# Crystals with the rock-salt structure: density and volume per atom

The table lists the density and volume per atom of 10 crystals with the rock-salt structure, calculated with PET-MAD-S 1.6+D3(BJ) in UPET. The formula alone fixes the mean atomic mass, so it is not a calculated result.

\begin{tabular}{lrrr}
\hline
crystal & density (g/cm³) & mean atomic mass (u) & volume per atom (Å³) \\
\hline
BaS & 4.317 & 84.7 & 32.6 \\
AgI & 6.870 & 117.4 & 28.4 \\
CaO & 3.419 & 28.0 & 13.6 \\
RbH & 2.767 & 43.2 & 26.0 \\
KCl & 2.045 & 37.3 & 30.3 \\
NaF & 2.932 & 21.0 & 11.9 \\
SrS & 3.652 & 59.8 & 27.2 \\
CsF & 4.707 & 76.0 & 26.8 \\
LiF & 2.748 & 13.0 & 7.8 \\
LiH & 0.863 & 4.0 & 7.6 \\
\hline
\end{tabular}

Crystals with a higher mean atomic mass mostly have a larger volume per atom as well. CsF and KCl go against this tendency: CsF has the higher mean atomic mass (76.0 u against 37.3 u), yet its volume per atom is smaller (26.8 Å³ against 30.3 Å³). LiH shows the smallest volume per atom, 7.6 Å³, and BaS the largest, 32.6 Å³.